## Crystals of three elements and their net spin moment per atom, density of states near the Fermi level and mean nearest-neighbour distance

So what's in the table: 12 crystals of three elements, with net spin moment per atom, density of states near the Fermi level and mean nearest-neighbour distance for each, worked out using WC in Quantum ESPRESSO.

| crystal | net moment per atom (μB) | DOS within 0.2 eV of the Fermi level (states/eV per atom) | mean nearest-neighbour distance (Å) |
|---|---|---|---|
| ScFe3B2 (P6/mmm) | 0.53 | 0.8 | 2.180 |
| CoMoSi (half-Heusler) | 0.17 | 1.4 | 2.384 |
| CrAlFe2 (Heusler) | 0.24 | 1.1 | 2.426 |
| HfCoSi (half-Heusler) | 0.11 | 1.7 | 2.486 |
| VPtSi (half-Heusler) | 0.33 | 0.8 | 2.498 |
| AlFe2Mo (Heusler) | 0.20 | 0.9 | 2.506 |
| AlFe2W (Heusler) | 0.22 | 0.8 | 2.512 |
| Co2CuAg (P-6m2) | 0.86 | 1.0 | 2.522 |
| MnNi2Sn (Heusler) | 1.01 | 0.6 | 2.590 |
| MnCuSb (half-Heusler) | 1.43 | 0.5 | 2.593 |
| MnPdSb (half-Heusler) | 1.35 | 0.3 | 2.658 |
| TiAlSb2 (P-4m2) | 0.23 | 0.9 | 2.681 |

Of all the crystals listed, MnCuSb comes out with the largest net spin moment per atom, 1.43 μB, while HfCoSi has the smallest, 0.11 μB. Density of states near the Fermi level and net spin moment per atom mostly pull in opposite directions in this table. One exception is Co2CuAg against AlFe2W: Co2CuAg has the higher density of states near the Fermi level (1.0 states/eV per atom versus 0.8 states/eV per atom), but its net spin moment per atom is larger, 0.86 μB versus 0.22 μB. Compare CrAlFe2 with AlFe2Mo as well: CrAlFe2 has a higher density of states near the Fermi level, 1.1 states/eV per atom against 0.9 states/eV per atom, and still its net spin moment per atom of 0.24 μB is larger than the 0.20 μB we get for AlFe2Mo. The 3 crystals that contain manganese have a mean net spin moment per atom of 1.26 μB, the rest 0.32 μB.